Overview of effective electron mass and minimum direct gap in crystals that contain nitrogen

The following 7 crystals that contain nitrogen were calculated with LDA (VWN) in FLEUR. The table gives their effective electron mass and minimum direct gap. Geometries come from a prior relaxation with rev-vdW-DF2. The mean atomic mass is not a calculated result but follows directly from the formula.

| crystal | mean atomic mass (u) | electron mass (mₑ) | minimum direct gap (eV) |
|---|---|---|---|
| BN (Fmm2) | 12 | 0.5 | 4.36 |
| BN (P6_3/mmc) | 12 | 0.5 | 3.39 |
| BN (P-6m2) | 12 | 0.8 | 4.28 |
| BN (R3m) | 12 | 0.5 | 4.53 |
| AlN (P6_3/mmc) | 20 | 0.3 | 2.59 |
| GaN (P6_3/mmc) | 42 | 0.2 | 1.67 |
| LaAgNCl (R3m) | 74 | 0.4 | 2.18 |

As a rule, the mean atomic mass falls as the minimum direct gap rises, although individual crystals deviate. The tendency does not hold for LaAgNCl and GaN. Although LaAgNCl has a larger minimum direct gap (2.18 eV against 1.67 eV), its mean atomic mass is higher (74 u against 42 u). For BN (P6_3/mmc) 3.39 eV, AlN 2.59 eV, GaN 1.67 eV, where only one element changes down a group, each step gives a smaller value of minimum direct gap.